This table holds calculated minimum direct gaps for 8 crystals with the rock-salt structure. The method is HSE03, and the program is VASP. Structures were relaxed beforehand with r2SCAN. The column of mean atomic mass follows directly from each formula.

| crystal | minimum direct gap (eV) | mean atomic mass (u) |
|---|---|---|
| CdO | 1.9 | 64 |
| LiBr | 6.0 | 43 |
| NaBr | 5.2 | 51 |
| PbTe | 1.0 | 167 |
| AgBr | 3.6 | 94 |
| YbTe | 3.0 | 150 |
| SrS | 3.8 | 60 |
| ZnO | 3.6 | 41 |

- Of all entries, LiBr has the largest minimum direct gap (6.0 eV) and PbTe the smallest (1.0 eV).
- Crystals with a larger minimum direct gap mostly have a lower mean atomic mass.
- NaBr and ZnO break the pattern. The minimum direct gap of NaBr is larger (5.2 eV against 3.6 eV), but its mean atomic mass is higher (51 u against 41 u).
- For the 3 crystals that contain bromine, the mean minimum direct gap comes to 4.9 eV. The remaining crystals give 2.7 eV.